Here are the calculated density, density of states near the Fermi level and volume per atom of 9 crystals of two elements. Method: r2SCAN-L, run in VASP.

```
crystal,structure,density (g/cm³),DOS within 0.2 eV of the Fermi level (states/eV per atom),volume per atom (Å³)
YSb,rock salt,5.9,0.12,29.692
Ag3Sn,Pmmn,9.5,0.28,19.300
HfW2,cubic Laves,16.5,0.42,18.326
TaGe,P2_13,12.5,0.31,16.838
Al5Ag,C2/m,4.1,0.36,16.197
TaRu,Cmmm,14.7,0.87,15.940
MoGe,P2_13,9.0,0.76,15.513
TaSi2,Cmcm,8.7,0.39,15.059
Cr3Rh,Pm-3n,8.8,1.65,12.155
```

In most cases, the crystal with the higher density of states near the Fermi level has the smaller volume per atom. HfW2 is an exception. Its density of states near the Fermi level is higher than that of Al5Ag (0.42 states/eV per atom against 0.36 states/eV per atom), but its volume per atom is larger (18.326 Å³ against 16.197 Å³). The volume per atom is largest for YSb, with 29.692 Å³, and smallest for Cr3Rh, with 12.155 Å³.